Computed density of states near the Fermi level, volume per atom and density for crystals that contain molybdenum

This table collects calculated density of states near the Fermi level, volume per atom and density for 15 crystals that contain molybdenum, obtained with PBE+D3(BJ) in GPAW.

```
crystal     structure  DOS within 0.2 eV of the Fermi level (states/eV per atom)  volume per atom (Å³)  density (g/cm³)
WMoI2N2         P-6m2                                                       0.43                15.970              9.7
Mo2N             R-3m                                                       0.57                11.755              9.7
PtMoSe4         P-6m2                                                       0.52                20.010              8.4
ReMoP2Br2       P-6m2                                                       0.62                17.904              7.8
TaMoSe2S2        P3m1                                                       0.43                19.261              7.2
VMoTe3S          P3m1                                                       0.45                21.983              7.1
NbMoSe4         P-6m2                                                       0.47                20.358              6.9
PtMoS4          P-6m2                                                       0.53                17.875              6.5
TaMoS4             Pm                                                       0.44                17.758              6.3
NbMo2Se3S3         Cm                                                       0.37                18.635              6.1
NbMo2S6            Cm                                                       0.37                17.317              5.1
NbMoS4             Cm                                                       0.49                17.603              5.0
NbMoS4          P-6m2                                                       0.43                17.912              4.9
NbMoS4           P2/m                                                       0.51                17.918              4.9
TiMoS4             Pm                                                       0.58                17.323              4.3
```

Within this table, the density of states near the Fermi level cannot be read from the density. Averaged over the 10 crystals that contain sulfur, the density is 5.7 g/cm³. The remaining crystals average 8.5 g/cm³. With a density of 5.1 g/cm³, NbMo2S6 is close to NbMoS4 (Cm) at 5.0 g/cm³. The density of states near the Fermi level of NbMo2S6, 0.37 states/eV per atom, differs clearly from the 0.49 states/eV per atom of NbMoS4 (Cm).